### Calculated formation energy and maximum atomic spin moment for crystals that contain cadmium

This table lists formation energy and maximum atomic spin moment for 9 crystals that contain cadmium, all calculated with PBE+U in VASP.

```json
[
  {"crystal": "MnCd4O5 (C2/m)", "formation energy (eV/atom)": -1.473, "max. spin moment of an atom (μB)": 4.61},
  {"crystal": "Zn3Cr4CdO12 (Im-3)", "formation energy (eV/atom)": -1.776, "max. spin moment of an atom (μB)": 2.34},
  {"crystal": "MnCd2O4 (I4_1/acd)", "formation energy (eV/atom)": -1.488, "max. spin moment of an atom (μB)": 3.14},
  {"crystal": "Cr4CdO7 (C2/c)", "formation energy (eV/atom)": -1.866, "max. spin moment of an atom (μB)": 2.97},
  {"crystal": "Gd2CdAu2 (P4/mbm)", "formation energy (eV/atom)": -0.723, "max. spin moment of an atom (μB)": 7.00},
  {"crystal": "CdFe2F8 (I422)", "formation energy (eV/atom)": -2.424, "max. spin moment of an atom (μB)": 4.41},
  {"crystal": "K3CdFe2F9 (P4/mmm)", "formation energy (eV/atom)": -2.766, "max. spin moment of an atom (μB)": 3.79},
  {"crystal": "Eu2CdCu2 (P4/mbm)", "formation energy (eV/atom)": -0.166, "max. spin moment of an atom (μB)": 6.76},
  {"crystal": "SrEu2Cd8Sn3 (Pnnm)", "formation energy (eV/atom)": -0.336, "max. spin moment of an atom (μB)": 6.75}
]
```

There's a general trend here: the larger the maximum atomic spin moment, the higher the formation energy, more or less. One exception is K3CdFe2F9 against Zn3Cr4CdO12: K3CdFe2F9 has the larger maximum atomic spin moment (3.79 μB versus 2.34 μB), but its formation energy is lower, -2.766 eV/atom versus -1.776 eV/atom. Eu2CdCu2 has the highest formation energy here, -0.166 eV/atom. At the other end is K3CdFe2F9, with -2.766 eV/atom.